Below you will find 10 point defects in crystals that contain silicon. Their maximum atomic spin moment and gap between filled and empty levels were computed with LDA in VASP 6.6.1. All structures used here were first relaxed with r2SCAN.

```
crystal      crystal structure                                                             defect  max. spin moment of an atom (μB)  gap between filled and empty levels (eV)
SiSnC2                   P-4m2                                       Si vacancy, cell of 31 atoms                              0.20                                      0.00
ZnSiN2                   I-42d                                         Li-doped, cell of 32 atoms                              0.11                                      0.00
Fe4Si3Ge                    R3  Si-on-Fe antisite (next to 6 Fe, 1 Ge and 6 Si), cell of 32 atoms                              0.27                                      0.00
Si3Ge6SnPb2               P31m                                       Pb vacancy, cell of 35 atoms                              0.00                                      0.00
CoSi                     P2_13                                         Ni-doped, cell of 32 atoms                              0.00                                      0.00
MgGa2SiN4                I-42m                                         Cd-doped, cell of 40 atoms                              0.10                                      0.02
MgSiP2                   I-42d                                         Ge-doped, cell of 40 atoms                              0.24                                      0.05
SiC                       P3m1                                         Cu-doped, cell of 70 atoms                              0.61                                      0.05
Si3N4                   P6_3/m                                         Nb-doped, cell of 42 atoms                              0.60                                      0.20
ZnSiO3                    Imm2                                                            8.33% N                              0.45                                      0.27
```

If you compare pairs of crystals, the one with the larger gap between filled and empty levels mostly also has the larger maximum atomic spin moment. Compare Cd-doped MgGa2SiN4 with the Si-on-Fe antisite in Fe4Si3Ge: Cd-doped MgGa2SiN4 has a larger gap between filled and empty levels (0.02 eV versus 0.00 eV), and still its maximum atomic spin moment of 0.10 μB is smaller than the 0.27 μB of the Si-on-Fe antisite in Fe4Si3Ge.